Calculated maximum atomic spin moment and gap between filled and empty levels for point defects in crystals that contain sulfur

The table lists the maximum atomic spin moment and gap between filled and empty levels of 14 point defects in crystals that contain sulfur, calculated with HSE06 in the unnamed plane-wave code. Structural relaxation had been performed beforehand with r2SCAN.

```
crystal     crystal structure                                      defect  max. spin moment of an atom (μB)  gap between filled and empty levels (eV)
BeS               zinc blende                                    6.25% As                               0.2                                       0.0
VS2O8                      R3                   N-doped, cell of 33 atoms                               0.8                                       2.6
ZnS                  wurtzite                  Zr-doped, cell of 36 atoms                               1.1                                       0.6
Cu2AgPS4               Pmn2_1                  Sb-doped, cell of 32 atoms                               0.2                                       0.5
MnS                     I-4m2            N interstitial, cell of 33 atoms                               4.3                                       0.8
Cu2ZnSnS4                 I-4                   W-doped, cell of 32 atoms                               1.2                                       0.9
Cu2SiS3                    Cc                   V-doped, cell of 36 atoms                               1.3                                       0.7
Ga2Ag2Te3S                 C2                   P-doped, cell of 32 atoms                               0.3                                       0.4
MgCu2SiS4              Pmn2_1                  Cl-doped, cell of 32 atoms                               0.3                                       1.6
RuS2                     Pnnm                  Mn-doped, cell of 24 atoms                               1.1                                       1.5
Mg2ZnCd2S5               Imm2                  As-doped, cell of 30 atoms                               0.4                                       1.0
MgS                    P6_3mc  Mg vacancy (site 3 of 4), cell of 63 atoms                               0.4                                       0.8
ZnCu2GeS4              Pmn2_1                  Cl-doped, cell of 32 atoms                               0.2                                       0.9
Zn2AlCuS4               I-42m                  Ti-doped, cell of 40 atoms                               0.8                                       2.4
```

The extremes of the gap between filled and empty levels were 2.6 eV for N-doped VS2O8 and 0.0 eV for BeS with 6.25% As. No clear relation between the gap between filled and empty levels and the maximum atomic spin moment was found in this table.